### Computed ionisation energy, electron affinity and band gap of films with (001) faces that contain oxygen

I calculated the ionisation energy, electron affinity and band gap of 13 films with (001) faces that contain oxygen with HSE06 in VASP, and the results are in the table below. Before these calculations, the structures had been relaxed with PBEsol.

```
crystal,crystal structure,film,ionisation energy (eV),electron affinity (eV),band gap (eV)
AlPO4(001),P2_1,4.5 Å,9.63,2.23,7.401
Al2Si2O7(001),–,"9 Å, Al at the surface",8.24,1.70,6.534
SiO2(001),P4_32_12,8.8 Å,9.33,4.02,5.310
NaTaO3(001),Pnma,5.5 Å,7.19,2.19,5.005
MgO(001),rock salt,8.4 Å,6.36,1.41,4.948
YNbO4(001),P2/c,13.1 Å,8.26,3.34,4.922
SiGeN2O(001),P2_1,9.6 Å,7.40,3.24,4.160
BiAsO4(001),I4_1/a,8.7 Å,8.18,4.15,4.029
Ti3SO5(001),–,"14 Å, S at the surface",7.87,4.73,3.143
Ge2SnO6(001),C2/c,10.6 Å,8.50,5.66,2.847
LiGaO2(001),I4_1/amd,4.3 Å,6.87,4.29,2.576
MnWO4(001),P2/c,7.5 Å,6.63,4.06,2.568
GeSnO4(001),P2_1/c,4.9 Å,8.51,6.08,2.434
```

Looking down the columns, the crystals with the larger electron affinity usually have the smaller band gap. AlPO4(001) and MgO(001) go against this. The electron affinity of AlPO4(001) is larger (2.23 eV against 1.41 eV), but its band gap is larger than that of MgO(001) (7.401 eV against 4.948 eV). The same happens with Ti3SO5(001) and MnWO4(001). Although Ti3SO5(001) has a larger electron affinity than MnWO4(001) (4.73 eV versus 4.06 eV), it has a band gap of 3.143 eV, which is larger than the 2.568 eV found for MnWO4(001).